### Calculated band gap and elastic constant C12 of crystals that contain bromine

The following table summarises calculated band gap and elastic constant C12 for 7 crystals that contain bromine, obtained with PBE+D3(BJ) in CP2K.

\begin{tabular}{lrrr}
\hline
crystal & structure & band gap (eV) & C12 (GPa) \\
\hline
RbSrIBr2 & P4/mmm & 3.74 & 5.36 \\
AgBr & zinc blende & 0.98 & 31.50 \\
RbGeIBr2 & P4/mmm & 0.23 & 12.22 \\
RbSnIBr2 & P4/mmm & 0.15 & 6.96 \\
BaBiS2Br & I4mm & 0.00 & 36.82 \\
BaBiSe2Br & I4mm & 0.00 & 34.78 \\
Rb4PBr & P-6m2 & 0.00 & 19.44 \\
\hline
\end{tabular}

At 36.82 GPa, the elastic constant C12 of BaBiS2Br is highest among these crystals, and at 5.36 GPa, that of RbSrIBr2 is lowest. Sorting the crystals by band gap reveals a general tendency for the elastic constant C12 to be lower where the band gap is larger. A counterexample is provided by AgBr, whose band gap of 0.98 eV is larger than the 0.15 eV of RbSnIBr2, while its elastic constant C12 of 31.50 GPa is higher than that of RbSnIBr2, which is 6.96 GPa. The 4 crystals that contain rubidium have a mean elastic constant C12 of 11.00 GPa, while the mean for the remaining crystals is 34.37 GPa.

Band gaps obtained with PBE+D3(BJ) generally fall below the measured values.